We begin with a table of 9 point defects in crystals that contain oxygen. It shows the maximum gap near the Fermi level and maximum atomic spin moment of each crystal, calculated in Quantum ESPRESSO 7.5 with PBEsol.

```
crystal,crystal structure,defect,max. gap near the Fermi level (eV),max. spin moment of an atom (μB)
CO2,P3_121,"Ga-doped, cell of 27 atoms",5.971,0.1
ZrO2,Pca2_1,"Y-doped, cell of 24 atoms",3.790,0.1
KLaO2,R-3m,"La vacancy, cell of 27 atoms",4.112,0.3
BeO,wurtzite,"Be vacancy, cell of 35 atoms",7.029,0.3
MgZnO2,Pm,"N-doped, cell of 24 atoms",1.775,0.4
ScInSi2O7,C2,14.3% N,2.010,0.5
MgO,rock salt,"far pair of N dopants, cell of 32 atoms",3.806,0.6
LiV2O5,Pnma,"Mo-doped, cell of 32 atoms",1.808,0.8
LaFeBi2O6,R3,"Fe-on-Bi antisite (site 1 of 2), cell of 30 atoms",0.646,3.7
```

Of the crystals in the table, the Be vacancy in BeO has the largest maximum gap near the Fermi level, 7.029 eV, and the Fe-on-Bi antisite in LaFeBi2O6 has the smallest, 0.646 eV. Broadly speaking, the maximum gap near the Fermi level decreases as the maximum atomic spin moment increases in this set, so that a larger maximum atomic spin moment generally means a smaller maximum gap near the Fermi level. Not every crystal fits this picture. For the La vacancy in KLaO2 the maximum atomic spin moment is 0.3 μB, which is larger than the 0.1 μB of Y-doped ZrO2, but for Y-doped ZrO2 the maximum gap near the Fermi level is 3.790 eV, and that of the La vacancy in KLaO2, 4.112 eV, is larger.